Volume per atom, maximum zone-centre phonon frequency without LO shift and shear modulus of crystals that contain manganese

The volume per atom, maximum zone-centre phonon frequency without LO shift and shear modulus given here for 7 crystals that contain manganese are results of PET-OMat-S calculations run in UPET.

| crystal | volume per atom (Å³) | max. phonon at Γ, no LO shift (cm⁻¹) | shear modulus (GPa) |
|---|---|---|---|
| MnFe3Co10 (P3m1) | 10.7 | 269.1 | 81.6 |
| MnCoNi2 (Pmmm) | 11.4 | 267.7 | 70.7 |
| Mn2Fe3Pt3 (Pmm2) | 12.4 | 298.3 | 108.5 |
| MnZnW (Ama2) | 13.4 | 390.7 | 78.0 |
| MnZnF6 (Fm-3m) | 14.5 | 600.1 | 34.3 |
| Ta3Mn3Al2 (R3m) | 14.6 | 336.7 | 55.0 |
| MnReS4 (P2/m) | 15.2 | 442.8 | 101.5 |

Crystals with a larger volume per atom tend to have a higher maximum zone-centre phonon frequency without LO shift. Compared with MnFe3Co10, MnCoNi2 goes against the tendency. Its volume per atom is larger (11.4 Å³ against 10.7 Å³), but its maximum zone-centre phonon frequency without LO shift is lower (267.7 cm⁻¹ against 269.1 cm⁻¹). Although MnZnF6 and Ta3Mn3Al2 are close in volume per atom (14.5 Å³ against 14.6 Å³), their maximum zone-centre phonon frequencies without LO shift are 600.1 cm⁻¹ and 336.7 cm⁻¹.